Calculated volume per atom and density of states near the Fermi level of crystals that contain silver

This section treats 12 crystals that contain silver. The table gives their volume per atom and density of states near the Fermi level, each computed with PBEsol in the unnamed code.

```
crystal,structure,volume per atom (Å³),DOS within 0.2 eV of the Fermi level (states/eV per atom)
CuAg3Au2Sn2,Pm,17.587,0.3
CoAgMo6,Pm-3,14.814,1.1
Al2CuAg,P-6m2,14.748,0.3
AgPd,Pmmn,15.545,0.6
La2CuAg,P4/mmm,24.532,1.0
AlAg3,Cu3Au type,16.231,0.3
AgPt2Ru,P3m1,15.007,1.1
Ag2AuSb,P3m1,19.175,0.3
Ni4CuAgBi2,Pm,15.625,0.8
AgRhIr2,P3m1,14.498,0.9
NiCu2Ag,P4mm,12.402,0.5
Y3Mg3Ag2Au,Amm2,22.308,1.0
```

The volume per atom does not follow the density of states near the Fermi level in any evident way here.